We calculated the mean nearest-neighbour distance and formation energy of 9 crystals that contain tantalum at the PBEsol level with SIESTA 5.4.2. The values are listed in the table below.

| crystal | mean nearest-neighbour distance (Å) | formation energy (eV/atom) |
|---|---|---|
| BaSrTa2O6 (Amm2) | 2.162 | -2.95 |
| Ta2O5 (Pbam) | 1.860 | -2.87 |
| TaBiO4 (Cmmm) | 2.039 | -2.24 |
| TaPbO3 (cubic perovskite) | 2.189 | -2.20 |
| Na2TaBiO6 (P4/mmm) | 2.157 | -1.82 |
| Hf3TaC4 (Pm-3m) | 2.280 | -1.00 |
| TaSbS2 (P-6m2) | 2.537 | -0.88 |
| TaV3Si3Ge (Pmm2) | 2.481 | -0.29 |
| TaNbBi2 (Imm2) | 2.868 | 0.46 |

Crystals with a higher formation energy generally also have a larger mean nearest-neighbour distance, although the trend is not without exceptions. The trend does not hold for TaBiO4 and BaSrTa2O6. The formation energy is higher for TaBiO4 (-2.24 eV/atom) than for BaSrTa2O6 (-2.95 eV/atom), but the mean nearest-neighbour distance of TaBiO4, 2.039 Å, is smaller than the 2.162 Å of BaSrTa2O6. TaNbBi2 shows the largest mean nearest-neighbour distance of all entries, 2.868 Å. At the other end of the range lies Ta2O5, with 1.860 Å. Whether each of these crystals can actually be prepared is not addressed by the calculations, and several exist only as theoretical structures.